# Birefringence, refractive index and bulk modulus of crystals of space group P-6m2, a worked exercise

The birefringence, refractive index and bulk modulus of 6 crystals of space group P-6m2 appear in the table that follows. They come from calculations with PBEsol, carried out in VASP 6.6.1.

```
crystal    birefringence, extraordinary less ordinary index  long-wavelength refractive index  bulk modulus (GPa)
Al2CuAgO4                                           -0.2450                             2.415              176.49
Sc2AlGaO6                                           -0.0655                             2.073              200.77
Y2AlGaO6                                            -0.0299                             2.010              178.96
La2LuScO6                                            0.0079                             2.085              143.58
K3IBr2                                               0.0090                             1.657               14.03
Cs3BrCl2                                             0.0363                             1.607               13.69
```

As a general tendency, where the bulk modulus is higher, the birefringence is lower. Compare Sc2AlGaO6 with Al2CuAgO4. The bulk modulus of Sc2AlGaO6 is higher (200.77 GPa against 176.49 GPa), while its birefringence is higher (-0.0655 against -0.2450). The bulk modulus is highest for Sc2AlGaO6 (200.77 GPa) and lowest for Cs3BrCl2 (13.69 GPa).